Calculated band gap and effective electron mass: crystals that contain lead

What the table holds is the band gap and effective electron mass of 11 crystals that contain lead, and every value comes from a GLLB-SC calculation run in GPAW. These calculations start from structures relaxed earlier with another method, namely PBEsol.

| crystal | structure | band gap (eV) | electron mass (mₑ) |
|---|---|---|---|
| Pb2P2O7 | P2_1/c | 6.4 | 0.88 |
| BaPb2S3 | P-3m1 | 2.3 | 0.30 |
| Si5PbC6 | Cm | 1.5 | 0.33 |
| MgHg2PbS4 | P3m1 | 1.4 | 0.20 |
| Zn2Pb2Te2SeS | P3m1 | 1.4 | 0.36 |
| CaPbCl4 | R-3m | 6.8 | 0.88 |
| SnPbO3 | cubic perovskite | 3.6 | 0.30 |
| BaPbTe2 | P4/mmm | 2.1 | 0.18 |
| TlPbI2Br | P2_1/m | 3.1 | 0.36 |
| Cd4Pb2Te3Se3 | P3m1 | 1.2 | 0.29 |
| PbF2 | fluorite | 7.2 | 0.74 |

Broadly, crystals with a larger effective electron mass also have a larger band gap, though not every pair follows this. Take Zn2Pb2Te2SeS and BaPb2S3, though. The effective electron mass of Zn2Pb2Te2SeS is larger, 0.36 mₑ to 0.30 mₑ, but its band gap, at 1.4 eV, is smaller than the 2.3 eV of BaPb2S3. Next, Cd4Pb2Te3Se3 and BaPbTe2 give us one more exception. Even though Cd4Pb2Te3Se3 has the larger effective electron mass (0.29 mₑ, compared with 0.18 mₑ for BaPbTe2), the band gap of Cd4Pb2Te3Se3 is smaller, at 1.2 eV against 2.1 eV. Split the table into the 3 crystals that contain tellurium and the others, and the mean band gap is 1.6 eV for the first group and 4.0 eV for the second. Of all the crystals here, PbF2 gives the largest band gap, 7.2 eV, and Cd4Pb2Te3Se3 the smallest band gap, 1.2 eV.